**Point defects in crystals that contain zinc and their change in volume per atom and density of states near the Fermi level**

Below you'll find 8 point defects in crystals that contain zinc with their change in volume per atom and density of states near the Fermi level. These are calculated values. The method was PBE, run in CP2K 2026.2.

```
crystal,crystal structure,defect,change in volume (%),DOS within 0.4 eV of the Fermi level (states/eV per atom)
CaZnCd,Ima2,25% Au,-2.5,0.55
ZnAu5Pt6,P-6m2,20% Ag,-0.2,0.54
ZnGeSb2,P-4m2,"In-doped, cell of 32 atoms",1.4,0.43
ZnIr2Si2,P-3m1,25% Ge,1.0,0.35
ZnSnAs2,R3m,25% Se,4.0,0.30
ZnGeAsP,R3m,25% Al,1.0,0.23
LiZnSb,P4/nmm,"25% Ge, +0.5% biaxial strain in the (100) plane",-3.3,0.21
CaZn2Sb2,P-3m1,"Ag-doped, cell of 30 atoms",-1.4,0.14
```

The density of states near the Fermi level of CaZnCd with 25% Au is the highest here, 0.55 states/eV per atom. The density of states near the Fermi level of Ag-doped CaZn2Sb2 is the lowest, 0.14 states/eV per atom. Density of states near the Fermi level and change in volume per atom don't seem to be related here in any clear way. The mean density of states near the Fermi level is 0.26 states/eV per atom for the 3 crystals that contain antimony. It is 0.39 states/eV per atom for all others.